Results for crystals that contain silicon: effective electron mass and band gap

In this table you will find 14 crystals that contain silicon. I computed their effective electron mass and band gap with LDA, running CP2K 2026.2. I should add that the structures themselves were relaxed earlier with r2SCAN, not with the method used for these values. Unlike the other values, the mean atomic mass follows from the chemical formula and not from the calculations.

```
crystal        structure  electron mass (mₑ)  band gap (eV)  mean atomic mass (u)
Si2GeSn3N8            Pm                0.27          1.460                    43
Si5GeN8              I-4                0.64          3.616                    23
SiGe3Sn2N8            Pm                0.25          1.541                    43
Zn3SiGe2C3S3        P31c                0.34          1.380                    42
ZrSi4GeN8            I-4                0.55          2.446                    28
Si8Ge7C               C2                0.27          0.350                    47
MgCu2SiSe4        Pmn2_1                0.11          0.688                    62
Si4Ge5Sn              Cm                0.23          0.306                    59
Zr2Zn4SiGeN8          P1                0.38          2.309                    41
SiGe5N8               Pm                0.32          2.675                    36
Zn4SiGeSn2N8          P1                0.18          1.487                    44
ZrZn4SiGeSnN8         P1                0.27          1.919                    43
SiGe5N8              I-4                0.28          2.389                    36
Si3Ge3N8              Pm                0.45          3.560                    30
```

The effective electron mass ranges from 0.11 mₑ for MgCu2SiSe4 up to 0.64 mₑ for Si5GeN8. Where the effective electron mass is larger, the mean atomic mass is mostly lower. Not every pair fits. For Zn3SiGe2C3S3 and SiGe5N8 (I-4) the effective electron mass is 0.34 mₑ and 0.28 mₑ, the mean atomic mass 42 u and 36 u, so Zn3SiGe2C3S3 has the higher mean atomic mass in spite of its larger effective electron mass. Calculations with LDA usually underestimate band gaps compared with measurement.